For each of 11 crystals that contain sulfur, the effective electron mass and minimum direct gap were calculated with LDA using GPAW and are given in the table below. Structural relaxation was done separately, with rev-vdW-DF2, prior to these calculations.

| crystal | structure | electron mass (mₑ) | minimum direct gap (eV) |
|---|---|---|---|
| Pb4Te2SeS | Pm | 0.14 | 0.3 |
| MgSnS2 | P-6m2 | 0.23 | 0.4 |
| ZnGeSeS | P-6m2 | 0.16 | 0.4 |
| MnBiS3 | C2/m | 0.58 | 0.5 |
| Ge2SbS2I3 | Cmcm | 0.21 | 0.6 |
| Sn4TeSeS2 | Pm | 0.25 | 0.7 |
| WMoTe3S | Pmc2_1 | 0.56 | 0.8 |
| ZrS2 | CdI2 type | 0.56 | 1.3 |
| CdSnP2S6 | R-3 | 0.47 | 1.4 |
| SiPbS2F2 | Pmn2_1 | 1.90 | 2.1 |
| SrSiS2F2 | Pmn2_1 | 0.51 | 2.5 |

Crystals with a larger minimum direct gap mostly have a larger effective electron mass as well. The tendency does not hold for CdSnP2S6 and MnBiS3. Although CdSnP2S6 has the larger minimum direct gap, 1.4 eV against 0.5 eV, its effective electron mass of 0.47 mₑ is smaller than the 0.58 mₑ of MnBiS3. The effective electron mass ranges from 0.14 mₑ for Pb4Te2SeS to 1.90 mₑ for SiPbS2F2. For the 3 crystals that contain selenium, the mean effective electron mass is 0.18 mₑ, compared with 0.63 mₑ for the others.